**Table of band gaps, crystals of space group P2/m that contain tin**

This table holds calculated band gaps for 11 crystals of space group P2/m that contain tin. The method was PBEsol, and the program was GPAW. The crystal structures were relaxed beforehand with PBE. The column of mean atomic mass needs no calculation. The formula fixes it.

```
crystal	mean atomic mass (u)	band gap (eV)
Si2GeSnO8	31.3	2.08
ScGaSnO5	39.2	2.03
Ca4SnPbO8	43.9	1.90
Ba4SnPbO8	71.7	1.31
HfSn3O8	55.2	1.29
GaInSnO5	47.9	1.19
Cu3Ag3Au2Sn4	115.3	0.00
Ge3Sn	84.1	0.00
Sn6Se5S	94.9	0.00
Sn4Te2SeS	105.1	0.00
Zr2HfSnTe8	125.0	0.00
```

Among the 6 crystals that contain oxygen, the mean band gap is 1.63 eV. Among the others it is 0.00 eV. In most cases, where the mean atomic mass is higher, the band gap is smaller. Not all pairs follow the trend. Ba4SnPbO8 has a higher mean atomic mass than GaInSnO5 (71.7 u vs. 47.9 u). Its band gap is larger, though: 1.31 eV vs. 1.19 eV. Not every crystal here is known to be makeable. Some exist only on paper. These calculations do not settle that question.